Calculations with r2SCAN+rVV10 in VASP give the volume per atom and band gap of 10 crystals of three elements, collected in the table below. Unlike the other columns, the mean atomic mass needs no calculation, since the formula alone fixes it.

```
crystal               volume per atom (Å³)  mean atomic mass (u)  band gap (eV)
LiMgP (half-Heusler)                17.748                    21           1.85
Ge2N2O (Imm2)                       13.594                    38           3.18
CdGeO2 (P4mm)                       13.738                    54           0.73
SrSn3O4 (Cm)                        17.433                    63           0.92
GeSnS2 (P2_1/c)                     22.838                    64           1.26
Zr5TaC4 (P3m1)                      15.347                    69           0.00
MnTeS (P-6m2)                       22.232                    72           0.00
AlInBi2 (P-4m2)                     34.778                   140           0.00
Pb4TeSe3 (P4mm)                     30.303                   149           0.39
GeBi4Te7 (P-3m1)                    33.575                   150           0.78
```

By and large, the higher the mean atomic mass, the larger the volume per atom. Not every pair fits. With a mean atomic mass of 54 u, CdGeO2 is ahead of LiMgP at 21 u, but its volume per atom of 13.738 Å³ is smaller than the 17.748 Å³ of LiMgP. Looking at volume per atom alone, AlInBi2 leads with 34.778 Å³, and Ge2N2O trails with 13.594 Å³. Split the table in two. The 3 crystals that contain oxygen average 14.922 Å³ in volume per atom, the remainder 25.260 Å³.